The table below lists the band gap, density and mean nearest-neighbour distance of 13 crystals of space group I-4 that contain tellurium, all calculated with r2SCAN in GPAW. Such calculations cannot tell whether all of these crystals can be made. A few of them exist only on paper.

```
crystal      band gap (eV)  density (g/cm³)  mean nearest-neighbour distance (Å)
CdCu2GeTe4           0.000            5.967                               2.6053
CuAgHgSnTe4          0.000            6.499                               2.6612
GaAuHg2Te4           0.000            7.476                               2.7125
KGa2AuTe4            0.000            5.562                               2.7334
MgCu2GeTe4           0.179            5.367                               2.6041
AlGaCuAgTe4          0.452            5.596                               2.6132
AlAgSnTe4            0.921            5.362                               2.6832
Al2CuAuTe4           1.257            5.976                               2.6195
ZnGa2Te4             1.486            5.548                               2.6387
Al2CuAgTe4           1.568            5.274                               2.6305
NaLiGa2Te4           2.077            4.377                               2.7008
Li2AlInTe4           2.183            4.353                               2.6864
LiAl2AgTe4           2.356            4.640                               2.6682
```

Where the band gap is larger, the density tends to be lower. With a band gap of 1.257 eV, Al2CuAuTe4 outranks KGa2AuTe4 at 0.000 eV. Its density, however, comes out higher: 5.976 g/cm³ for Al2CuAuTe4 against 5.562 g/cm³ for KGa2AuTe4.

Another exception involves ZnGa2Te4 and AlAgSnTe4. The band gap of ZnGa2Te4 is larger, at 1.486 eV compared with 0.921 eV, but its density is higher: 5.548 g/cm³ versus 5.362 g/cm³. On average, the band gap comes to 2.205 eV for the 3 crystals that contain lithium and to 0.586 eV for the rest.